**Table of mean nearest-neighbour distance and ionisation energy for films with (100) faces**

The table below lists the mean nearest-neighbour distance and ionisation energy of 9 films with (100) faces, calculated with PBEsol in VASP.

```
crystal          crystal structure    film  mean nearest-neighbour distance (Å)  ionisation energy (eV)
NaZnSb(100)                 P4/nmm   8.8 Å                                 2.81                     3.4
MgHg4Te5(100)                I-4m2   4.6 Å                                 2.75                     5.2
Cs2SnBrCl5(100)               I4mm  14.8 Å                                 2.72                     7.0
Cd2TeSe(100)                P4/nmm   8.3 Å                                 2.63                     4.7
Ga2In3P5(100)                I-4m2   8.0 Å                                 2.43                     5.2
Ga2InAs2P(100)                Imm2   8.1 Å                                 2.43                     5.0
In2O3(100)                    Pbcn   8.0 Å                                 2.09                     5.8
SnO2(100)                   rutile   7.2 Å                                 2.03                     8.0
ZrTiO4(100)                 Pmn2_1   7.8 Å                                 1.85                     7.4
```

A larger mean nearest-neighbour distance tends to come with a lower ionisation energy in this table. Cs2SnBrCl5(100) does not fit this tendency. Its mean nearest-neighbour distance is larger than that of Ga2In3P5(100) (2.72 Å against 2.43 Å), yet its ionisation energy is higher (7.0 eV against 5.2 eV). Likewise, MgHg4Te5(100) does not follow the pattern relative to Cd2TeSe(100). Its mean nearest-neighbour distance is larger (2.75 Å, compared with 2.63 Å for Cd2TeSe(100)), and yet its ionisation energy of 5.2 eV is higher than the value of 4.7 eV for Cd2TeSe(100). The mean nearest-neighbour distance ranges from 1.85 Å for ZrTiO4(100) up to 2.81 Å for NaZnSb(100).